**Density, minimum direct gap and mean nearest-neighbour distance of crystals of space group P-4m2**

The density, minimum direct gap and mean nearest-neighbour distance of 15 crystals of space group P-4m2 were calculated with VASP 6.6.1 at the r2SCAN level and are collected in the table. The mean atomic mass follows from the formula alone and needs no calculation.

| crystal | mean atomic mass (u) | density (g/cm³) | minimum direct gap (eV) | mean nearest-neighbour distance (Å) |
|---|---|---|---|---|
| KIn3P2Te2 | 87.6 | 4.323 | 0.76 | 2.74 |
| HgZnTe2 | 130.3 | 6.789 | 0.47 | 2.71 |
| ZrHfSe4 | 97.6 | 6.785 | 0.72 | 2.66 |
| CdSnS2 | 73.8 | 4.156 | 1.13 | 2.63 |
| MgCdSe2 | 73.7 | 4.449 | 2.04 | 2.59 |
| Ga4Sb3P | 84.4 | 5.277 | 0.41 | 2.56 |
| AlIn3P4 | 61.9 | 4.234 | 1.57 | 2.49 |
| ZnPbS2 | 84.2 | 5.288 | 1.94 | 2.49 |
| Nb2Co2SiGe | 67.4 | 7.518 | 1.54 | 2.43 |
| B2BiAs | 76.4 | 7.505 | 0.87 | 2.18 |
| GaBP2 | 35.6 | 3.780 | 1.00 | 2.11 |
| AlIn5N6 | 57.1 | 6.473 | 0.31 | 2.10 |
| ZrSiO4 | 30.6 | 4.927 | 3.21 | 1.87 |
| AlB2N3 | 15.1 | 3.453 | 3.92 | 1.66 |
| KLiH2O2 | 13.3 | 1.925 | 4.12 | 1.48 |

KIn3P2Te2 has the largest mean nearest-neighbour distance in the table (2.74 Å), and KLiH2O2 the smallest mean nearest-neighbour distance (1.48 Å). In most cases a crystal with a higher mean atomic mass also has a larger mean nearest-neighbour distance. One exception is ZnPbS2, whose mean atomic mass of 84.2 u is higher than the 73.7 u of MgCdSe2, whilst its mean nearest-neighbour distance, 2.49 Å, is smaller than 2.59 Å.